The table below lists the longitudinal speed of sound, density of states near the Fermi level and minimum optical phonon frequency of 11 crystals that contain phosphorus, all calculated with PBEsol in Quantum ESPRESSO.

<table>
<tr><th>crystal</th><th>longitudinal speed of sound (km/s)</th><th>DOS within 0.2 eV of the Fermi level (states/eV per atom)</th><th>min. optical phonon at Γ (cm⁻¹)</th></tr>
<tr><td>BaRh2P2 (I4/mmm)</td><td>4.9</td><td>0.63</td><td>83.86</td></tr>
<tr><td>AlBPN (R3m)</td><td>10.4</td><td>0.27</td><td>194.94</td></tr>
<tr><td>Co2P (antifluorite)</td><td>7.4</td><td>0.51</td><td>312.38</td></tr>
<tr><td>InBP2 (P3m1)</td><td>5.8</td><td>0.14</td><td>71.18</td></tr>
<tr><td>AlB2AsP2 (P3m1)</td><td>7.0</td><td>0.23</td><td>74.90</td></tr>
<tr><td>MoP (WC type)</td><td>7.6</td><td>0.39</td><td>411.34</td></tr>
<tr><td>VP (NiAs type)</td><td>8.0</td><td>0.61</td><td>271.36</td></tr>
<tr><td>Cu3PSe4 (P-43m)</td><td>4.4</td><td>0.32</td><td>56.73</td></tr>
<tr><td>SrFe2P2 (I4/mmm)</td><td>5.8</td><td>0.47</td><td>127.70</td></tr>
<tr><td>Al2AsP (R-3m)</td><td>6.5</td><td>0.32</td><td>137.79</td></tr>
<tr><td>In2SbP (P3m1)</td><td>3.9</td><td>0.06</td><td>34.39</td></tr>
</table>

A higher longitudinal speed of sound usually goes with a higher minimum optical phonon frequency in this table. One departure concerns AlBPN and Co2P. The longitudinal speed of sound is 10.4 km/s for AlBPN and 7.4 km/s for Co2P, while the minimum optical phonon frequency is 194.94 cm⁻¹ and 312.38 cm⁻¹ respectively, so the minimum optical phonon frequency of AlBPN is lower despite the higher longitudinal speed of sound. Among the crystals listed, AlBPN has the highest longitudinal speed of sound, at 10.4 km/s, while In2SbP has the lowest, at 3.9 km/s.